# A comparison of effective electron mass and effective hole mass among single layers

For each of 6 single layers, we calculated the effective electron mass and effective hole mass with PBE, using FLEUR MaX-R8.1. All calculations start from structures previously relaxed with r2SCAN.

| crystal | electron mass (mₑ) | hole mass (mₑ) |
|---|---|---|
| ZrSn2Se3S3 | 0.398 | 0.239 |
| HfSn2Se3S3 | 0.348 | 0.239 |
| W2Se3S | 0.331 | 0.430 |
| GeSn2Se3S3 | 0.319 | 0.516 |
| CdSnSe2 | 0.323 | 0.674 |
| CdSnTe2 | 0.318 | 0.803 |

At the two ends of the effective electron mass range stand ZrSn2Se3S3, at the top with 0.398 mₑ, and CdSnTe2, at the bottom with 0.318 mₑ. Where the effective electron mass is larger, the effective hole mass is usually smaller. The trend has exceptions. CdSnSe2 has a larger effective electron mass than GeSn2Se3S3 (0.323 mₑ against 0.319 mₑ), yet its effective hole mass, 0.674 mₑ, is larger than that of GeSn2Se3S3, 0.516 mₑ.